The maximum atomic spin moments shown here for 6 crystals that contain caesium come from PBE calculations run in Quantum ESPRESSO. Before these calculations, all structures had been relaxed with PBEsol. The mean atomic mass isn't a calculated result. It follows directly from the formula.

```
crystal,structure,mean atomic mass (u),max. spin moment of an atom (μB)
Cs2VPbI6,Fm-3m,129,2.561
Cs2VPbBr6,Fm-3m,100,2.458
Cs2VPbCl6,Fm-3m,74,2.357
CsCrCl3,C2/m,58,3.333
Cs2CoAgF6,Fm-3m,55,2.834
Cs2LiMoF6,Fm-3m,48,1.683
```

Sorting by mean atomic mass doesn't bring the maximum atomic spin moment into any clear order here. The largest maximum atomic spin moment in the table belongs to CsCrCl3, at 3.333 μB, and the smallest maximum atomic spin moment belongs to Cs2LiMoF6, at 1.683 μB. Some of these crystals exist only on paper, and calculations of this kind can't say whether all of them can be made.